Table of band gap and formation energy for crystals that contain sodium

Calculations with PBE in VASP 6.6.1 give the band gap and formation energy of the 6 crystals that contain sodium shown in the table. Mean atomic mass is fixed by the formula and needs no calculation. Calculated with PBE, band gaps usually fall below the measured values.

```
crystal            band gap (eV)  formation energy (eV/atom)  mean atomic mass (u)
Na2PdH4 (I4/mmm)            2.25                      -0.255                  22.3
NaLiAs2F12 (R-3m)           4.83                      -2.360                  25.5
KNa2S3 (Amm2)               1.12                      -0.850                  30.2
NaAsTeS (Pmm2)              0.00                      -0.275                  64.4
NaAgAs (P6_3/mmc)           0.00                      -0.154                  68.6
NaAlHg2As2 (Ibam)           0.00                      -0.163                 100.2
```

Crystals with a higher mean atomic mass generally have a smaller band gap. Although the mean atomic mass of NaLiAs2F12 is higher than that of Na2PdH4 (25.5 u against 22.3 u), its band gap is larger (4.83 eV against 2.25 eV).